## Calculated effective electron mass and minimum direct gap of crystals that contain antimony

The effective electron mass and minimum direct gap of 11 crystals that contain antimony were obtained from WC calculations run in FLEUR MaX-R8.1, and the results are tabulated here. Before these calculations, all structures had been relaxed with PBE.

```
crystal       structure  electron mass (mₑ)  minimum direct gap (eV)
ZrCoSb     half-Heusler                1.74                      1.7
Li2TaSbO6           R-3                0.64                      3.3
K2CuSb             Cmcm                0.42                      1.2
K2AgSb             Cmcm                0.42                      1.3
Pb2SbBr            P3m1                0.37                      0.7
Pb2SbCl            P3m1                0.34                      0.7
ScSbO4             Cmmm                0.33                      1.4
Sr4Sb2O          I4/mmm                0.22                      1.1
Al4Sb3As          P-43m                0.17                      0.8
K2LiSb             Cmcm                0.15                      0.9
Al2SbP              R3m                0.14                      0.3
```

In most cases, a larger effective electron mass went with a larger minimum direct gap. One counterexample was Pb2SbBr, whose effective electron mass of 0.37 mₑ was larger than that of Sr4Sb2O, at 0.22 mₑ. Its minimum direct gap, 0.7 eV, was nevertheless smaller than the 1.1 eV found for Sr4Sb2O. The calculated effective electron mass was largest for ZrCoSb (1.74 mₑ) and smallest for Al2SbP (0.14 mₑ).